### Maximum atomic spin moment, gap between filled and empty levels, distance to the site's neighbours and change in volume per atom, computed for chromium-doped crystals

Listed here are 8 chromium-doped crystals with their maximum atomic spin moment, gap between filled and empty levels, distance to the site's neighbours and change in volume per atom. The values come from calculations with r2SCAN, run in the unnamed plane-wave code.

```json
[
  {"crystal": "CuInS2", "crystal structure": "I-42d", "defect": "Cr-doped, cell of 40 atoms", "max. spin moment of an atom (μB)": 3.9, "gap between filled and empty levels (eV)": 0.000, "mean distance to neighbours (Å)": 2.436, "change in volume (%)": 1.14},
  {"crystal": "Cs2SnCl6", "crystal structure": "Fm-3m", "defect": "Cr-doped, cell of 36 atoms", "max. spin moment of an atom (μB)": 2.1, "gap between filled and empty levels (eV)": 0.000, "mean distance to neighbours (Å)": 2.307, "change in volume (%)": -1.55},
  {"crystal": "GaN", "crystal structure": "zinc blende", "defect": "Cr-doped, cell of 54 atoms", "max. spin moment of an atom (μB)": 2.4, "gap between filled and empty levels (eV)": 0.000, "mean distance to neighbours (Å)": 1.954, "change in volume (%)": 0.20},
  {"crystal": "Cu2ZnSnS4", "crystal structure": "I-42m", "defect": "Cr-doped, cell of 40 atoms", "max. spin moment of an atom (μB)": 3.4, "gap between filled and empty levels (eV)": 0.158, "mean distance to neighbours (Å)": 2.380, "change in volume (%)": 0.39},
  {"crystal": "ZnSnP2", "crystal structure": "I-42d", "defect": "Cr-doped, cell of 32 atoms", "max. spin moment of an atom (μB)": 2.4, "gap between filled and empty levels (eV)": 0.456, "mean distance to neighbours (Å)": 2.324, "change in volume (%)": -1.87},
  {"crystal": "SnO2", "crystal structure": "P4_2/mnm", "defect": "Cr-doped, cell of 24 atoms", "max. spin moment of an atom (μB)": 1.9, "gap between filled and empty levels (eV)": 0.586, "mean distance to neighbours (Å)": 1.949, "change in volume (%)": -2.69},
  {"crystal": "BiFeO3", "crystal structure": "R3c", "defect": "Cr-doped, cell of 40 atoms", "max. spin moment of an atom (μB)": 3.9, "gap between filled and empty levels (eV)": 1.749, "mean distance to neighbours (Å)": 2.096, "change in volume (%)": -2.57},
  {"crystal": "HfO2", "crystal structure": "P4_2/nmc", "defect": "Cr-doped, cell of 24 atoms", "max. spin moment of an atom (μB)": 1.7, "gap between filled and empty levels (eV)": 2.500, "mean distance to neighbours (Å)": 1.835, "change in volume (%)": -2.48}
]
```

In most cases, a crystal whose gap between filled and empty levels is larger has a smaller change in volume per atom. Compared with Cr-doped Cs2SnCl6, Cr-doped Cu2ZnSnS4 has a larger gap between filled and empty levels, 0.158 eV against 0.000 eV. Even so, its change in volume per atom of 0.39 % is larger than that of Cr-doped Cs2SnCl6, -1.55 %. Split by whether they contain oxygen, the crystals give mean gaps between filled and empty levels of 1.612 eV for the 3 that do and 0.123 eV for the others.